With VASP 6.6.1, the Young's modulus, transverse speed of sound, bulk modulus and volume per atom were computed at the PBE level for 13 crystals that contain scandium, which are collected in the following table.

```
crystal      structure  Young's modulus (GPa)  transverse speed of sound (km/s)  bulk modulus (GPa)  volume per atom (Å³)
ScAl2GaN4           Pm                 210.47                              4.55               169.2                  11.9
ScInSiGeO7          P1                 145.19                              3.51               138.9                  12.6
ScAlInN3          P3m1                 289.02                              4.47               197.2                  11.0
BaSc2B2O7          R32                  46.42                              2.46                68.8                  18.1
ScPt3       Cu3Au type                 242.65                              2.40               199.5                  16.1
Sc4InN5           I4/m                 320.57                              5.07               189.8                  11.8
YScN2         I4_1/amd                 291.40                              4.84               174.8                  13.2
ScAlAs2           P3m1                  41.10                              2.06                58.2                  26.2
ScTlTe2           R-3m                  49.99                              1.75                33.0                  32.2
ScAlIn2N4           Cm                 156.33                              3.38               139.9                  14.3
ScAl5N6           P31m                 249.64                              5.49               182.4                  11.2
MgSc         CsCl type                  73.87                              3.46                49.9                  23.3
Sc3PbB           Pm-3m                 155.07                              3.41                79.2                  20.6
```

For most crystals in the table, a higher Young's modulus is accompanied by a higher bulk modulus. One deviation is found for YScN2 and ScPt3. The Young's modulus is 291.40 GPa for YScN2 and 242.65 GPa for ScPt3, while the bulk modulus is 174.8 GPa and 199.5 GPa, so the bulk modulus of YScN2 is lower despite its higher Young's modulus. The average bulk modulus differs between the 6 crystals that contain nitrogen (175.6 GPa) and the rest of the table (89.6 GPa).